### Table of volume per atom and density of states near the Fermi level for crystals that contain lead

Below are 6 crystals that contain lead. For each, the table gives volume per atom and density of states near the Fermi level as calculated with r2SCAN in VASP 6.6.1.

```
crystal            volume per atom (Å³)  DOS within 0.2 eV of the Fermi level (states/eV per atom)
CaSnPb2 (P4/mmm)                 28.839                                                        0.3
Li4Mg2SnPb (R-3m)                18.969                                                        0.2
TaPbSe2 (P-6m2)                  24.522                                                        0.4
Si3Ge2PbC2 (Pm)                  17.188                                                        0.0
AlAgPbTe4 (I-4)                  34.859                                                        0.1
Si3Sn2Pb3 (Pm)                   30.714                                                        0.3
```

Volume per atom says little about density of states near the Fermi level in this set. No clear pattern shows.